We calculated the elastic constant C11, elastic constant C12 and volume per atom of 11 crystals of two elements with MACE-MPA-0, running MACE 0.3.16, and the values are set out in the table below.

```
crystal              C11 (GPa)  C12 (GPa)  volume per atom (Å³)
CsHg2 (cubic Laves)         11       5.51                38.832
GdMg (CsCl type)            55      32.82                27.926
In3Ag2 (P-3m1)              56      45.74                23.753
TiPt (CsCl type)            93     162.73                16.128
FePd (CsCl type)            97     172.50                14.352
Zr3Al (Cu3Au type)         145      97.68                20.992
CoCu5 (P-3m1)              237     105.46                11.816
CoPd8 (I4/mmm)             247      77.85                15.048
SnN (rock salt)            253     106.12                14.764
Ni2Rh (CdI2 type)          377     155.38                12.282
PtIr9 (P-6m2)              651     275.37                14.553
```

The volume per atom and the elastic constant C11 largely ran against each other: a larger volume per atom usually came with a lower elastic constant C11. An exception was found in CoPd8 and FePd. Although the volume per atom was larger for CoPd8 (15.048 Å³) than for FePd (14.352 Å³), the elastic constant C11 of CoPd8 was higher: 247 GPa against 97 GPa.